Here we look at 13 crystals that contain titanium. Their refractive index, birefringence, band gap and volume per atom, given in the table, come from calculations with PBEsol carried out in VASP 6.6.1.

| crystal | structure | long-wavelength refractive index | birefringence, extraordinary less ordinary index | band gap (eV) | volume per atom (Å³) |
|---|---|---|---|---|---|
| Li4Ti2SiGeO10 | P-4m2 | 1.9 | -0.07 | 3.5 | 10.405 |
| HfTiO4 | P-4m2 | 2.6 | -0.30 | 2.4 | 10.242 |
| TiSnO4 | I-4m2 | 2.3 | -0.08 | 2.4 | 12.693 |
| ZrTiPb2O6 | I4mm | 2.6 | -0.06 | 2.1 | 13.331 |
| Cs2TiF6 | P-3m1 | 1.6 | -0.03 | 5.0 | 18.123 |
| Ti2SiSnO8 | I-4m2 | 2.5 | 0.04 | 2.3 | 10.775 |
| SrTiO3 | R3c | 2.5 | -0.03 | 2.0 | 11.832 |
| TiSn3O8 | I-42m | 2.4 | -0.10 | 1.9 | 10.999 |
| ZrTiGe2O6 | Fm-3m | 3.0 | 0.00 | 1.7 | 12.441 |
| Hf2TiSiO8 | I-4m2 | 2.1 | 0.15 | 3.8 | 11.335 |
| TiSiO4 | I-4m2 | 2.2 | 0.07 | 2.1 | 10.062 |
| CaTiO3 | P4mm | 2.4 | -0.13 | 2.2 | 11.637 |
| TiGeO4 | I-4m2 | 2.3 | 0.02 | 2.5 | 11.060 |

The birefringence is highest for Hf2TiSiO8, at 0.15, and lowest for HfTiO4, at -0.30. In this set of crystals, knowing the refractive index tells us little about the birefringence. Averaging the birefringence over the 4 crystals that contain silicon gives 0.05, compared with -0.08 for the rest.

As a rule, PBEsol gives band gaps that are smaller than those found by measurement.